**Table of band gap and volume per atom for crystals of space group I-42m**

The table below gives the band gap and volume per atom of 10 crystals of space group I-42m, calculated with LDA in VASP. Unlike the other values, the mean atomic mass is fixed by the formula and was not calculated.

| crystal | band gap (eV) | mean atomic mass (u) | volume per atom (Å³) |
|---|---|---|---|
| ScAl2BiO6 | 2.69 | 40.4 | 9.8 |
| Cu2SiO4 | 0.00 | 31.3 | 10.7 |
| SrCaRu2O6 | 0.00 | 42.6 | 11.3 |
| BaCaTi2O6 | 1.96 | 36.9 | 11.6 |
| NbV8MoSi6 | 0.00 | 47.8 | 13.0 |
| Ni4PtRuSi6 | 0.00 | 58.3 | 13.1 |
| BaCaHf2O6 | 4.09 | 63.0 | 13.2 |
| Al4Ga4P3N5 | 0.00 | 34.4 | 13.6 |
| Si7C | 0.26 | 26.1 | 16.9 |
| Hg2GeSe4 | 0.37 | 112.8 | 26.6 |

In this table the mean atomic mass and the band gap show no clear relation. Taking the 5 crystals that contain oxygen separately gives a mean band gap of 1.75 eV, while the remaining crystals average 0.13 eV.

It should be borne in mind that calculations such as these do not establish whether the crystals can be made. Several exist only on paper.